Crystals that contain cobalt: maximum instantaneous d-shell moment and maximum lasting d-shell moment

We calculated the maximum instantaneous d-shell moment and maximum lasting d-shell moment of 10 crystals that contain cobalt with PBEsol+DMFT. The calculations were run in w2dynamics 1.1.5 on the bands of Quantum ESPRESSO 7.5. The results are in the table. The crystal structures were relaxed with r2SCAN before these calculations. The calculations assume a paramagnet at 600 K.

| crystal | structure | max. instantaneous moment of a d shell (μB) | max. lasting moment of a d shell (μB) |
|---|---|---|---|
| CoGe2 | fluorite | 1.332 | 0.071 |
| Co3Ni3Ru | R3m | 1.688 | 0.958 |
| FeCoNi4Pt3 | Cm | 2.864 | 2.655 |
| NbCo2 | cubic Laves | 1.754 | 0.249 |
| Co2SiGe | P2_1 | 1.337 | 0.100 |
| VCo3 | Cu3Au type | 1.843 | 0.215 |
| Co6NiRu | Pmm2 | 1.636 | 0.803 |
| Co2Sn3Pb | Fmm2 | 1.412 | 0.223 |
| AlCo2Ge2 | P-3m1 | 1.318 | 0.057 |
| Co2C | Pnnm | 1.451 | 0.211 |

Of all the crystals, FeCoNi4Pt3 has the largest maximum lasting d-shell moment (2.655 μB). AlCo2Ge2 has the smallest maximum lasting d-shell moment (0.057 μB). There is a trend in the table. Crystals with a larger maximum instantaneous d-shell moment tend to have a larger maximum lasting d-shell moment. VCo3 does not fit the trend when compared with Co6NiRu. It has the larger maximum instantaneous d-shell moment of the two (1.843 μB and 1.636 μB). However, its maximum lasting d-shell moment is smaller (0.215 μB and 0.803 μB). The mean maximum lasting d-shell moment is 1.472 μB for the 3 crystals that contain nickel. It is 0.161 μB for the other crystals.